### Calculated band gap and density of crystals of space group P6_3mc that contain arsenic

Values: band gap and density of 7 crystals of space group P6_3mc that contain arsenic, obtained from PBE calculations run in VASP.

| crystal | band gap (eV) | density (g/cm³) |
|---|---|---|
| Ga3AsP2 | 0.89 | 4.393 |
| AlGa2As3 | 0.52 | 4.584 |
| Ga3As2P | 0.53 | 4.744 |
| AlIn2As3 | 0.00 | 4.853 |
| GaIn2As3 | 0.00 | 5.207 |
| Ga3Sb2As | 0.21 | 5.226 |
| In3SbAs2 | 0.00 | 5.345 |

The 3 crystals that contain indium average 0.00 eV in band gap, the others 0.54 eV. Broadly, density and band gap run opposite, so a higher density usually means a smaller band gap. Compare Ga3Sb2As and AlIn2As3: the density is 5.226 g/cm³ against 4.853 g/cm³, so higher for Ga3Sb2As, but the band gap of Ga3Sb2As, 0.21 eV, is larger than the 0.00 eV of AlIn2As3.